I calculated the maximum shift of a host atom, defect formation energy and outward shift of the neighbours of 15 indium vacancies with SevenNet-0 in SevenNet 0.13.0. The results are in the table.

| crystal | crystal structure | defect | max. shift of a host atom (Å) | defect formation energy (eV) | mean outward shift of neighbours (Å) |
|---|---|---|---|---|---|
| Ga2In2AsP3 | Pmm2 | In vacancy (next to 2 As and 2 P), cell of 31 atoms | 0.51 | 2.048 | -0.41 |
| In3SbAsP | Imm2 | In vacancy (next to 2 As and 2 P), cell of 29 atoms | 0.42 | 2.150 | -0.30 |
| AlIn4P5 | Cm | In vacancy (site 1 of 4), cell of 29 atoms | 0.40 | 2.724 | -0.37 |
| In3P2N | P3m1 | In vacancy (next to 1 N), +0.8% biaxial strain in the (0001) plane, cell of 23 atoms | 0.39 | 2.170 | 0.08 |
| GaIn3As4 | Cm | In vacancy (site 3 of 3), cell of 31 atoms | 0.39 | 1.763 | -0.35 |
| AlIn2Sb3 | P3m1 | In vacancy (site 1 of 4), cell of 35 atoms | 0.36 | 1.160 | -0.36 |
| InSb | zinc blende | In vacancy, cell of 31 atoms | 0.33 | 1.178 | -0.33 |
| In3Sb2As | P3m1 | In vacancy (next to 3 As and 1 Sb), cell of 23 atoms | 0.33 | 1.834 | -0.19 |
| AlGaInSb3 | Cm | In vacancy (site 2 of 2), cell of 23 atoms | 0.33 | 1.125 | -0.29 |
| MnInNi2 | Heusler | In vacancy, cell of 31 atoms | 0.26 | 1.420 | -0.26 |
| In2O3 | R-3c | In vacancy, cell of 29 atoms | 0.20 | 3.850 | 0.19 |
| Al2GaInO6 | R3 | In vacancy, cell of 39 atoms | 0.20 | 6.981 | 0.11 |
| AlIn2N3 | Cm | In vacancy (site 3 of 4), cell of 35 atoms | 0.17 | 5.390 | 0.03 |
| InBO3 | R-3c | In vacancy, cell of 39 atoms | 0.16 | 8.872 | 0.13 |
| In2Ni3S2 | R-3m | In vacancy (6-fold site), cell of 27 atoms | 0.08 | 1.201 | 0.08 |

The outward shift of the neighbours is largest for the In vacancy in In2O3 (0.19 Å) and smallest for the In vacancy in Ga2In2AsP3 (-0.41 Å). There is a tendency for the maximum shift of a host atom to be smaller in crystals whose outward shift of the neighbours is larger. Not every pair follows the tendency. The In vacancy in In3P2N has a larger outward shift of the neighbours than the In vacancy in InSb (0.08 Å against -0.33 Å), yet its maximum shift of a host atom of 0.39 Å is larger than the 0.33 Å of the In vacancy in InSb. The In vacancy in In2O3 and the In vacancy in In2Ni3S2 do not fit the tendency either. With 0.19 Å, the outward shift of the neighbours of the In vacancy in In2O3 is larger than the 0.08 Å of the In vacancy in In2Ni3S2, but the maximum shift of a host atom of the In vacancy in In2O3 is larger, at 0.20 Å against 0.08 Å. Split the table by whether the crystals contain oxygen: the 3 that do average 0.14 Å in outward shift of the neighbours, the others -0.22 Å.

These are neutral defects. The reference for the exchanged atoms is the pure elements.